Computed with PBEsol (Quantum ESPRESSO 7.5): surface energy and maximum atomic spin moment for 16 films with (001) faces.

```
crystal	crystal structure	film	surface energy (J/m²)	max. spin moment of an atom (μB)
Sr2CrO4(001)	I4/mmm	18.8 Å	0.7	1.5
FeB(001)	Pnma	4.0 Å	3.2	2.2
CoCu2(001)	I4/mmm	16.5 Å	1.9	1.7
Ti2CrN3(001)	Immm	13.2 Å	2.8	1.8
MnB(001)	Pnma	6.1 Å	3.7	2.1
Mn2CoO3(001)	Immm	4.5 Å	1.5	3.8
MgFe2O3(001)	I4/mmm	19.3 Å	1.0	3.4
FeNi2(001)	P2/m	6.0 Å	2.5	2.8
Ni(001)	fcc	13.9 Å	2.7	0.7
Fe(001)	bcc	10.1 Å	3.0	2.9
FeCo2(001)	I4/mmm	21.3 Å	3.1	2.5
NiAu(001)	C2/m	8.6 Å	1.6	0.6
MnGe(001)	P2_13	4.7 Å	1.5	2.7
FeCoP(001)	Pnma	6.5 Å	2.4	2.0
FeNi(001)	C2/m	8.5 Å	2.8	2.9
VO2(001)	P4_2/mnm	5.6 Å	1.2	0.8
```

I see no consistent link between the maximum atomic spin moment and the surface energy in these data.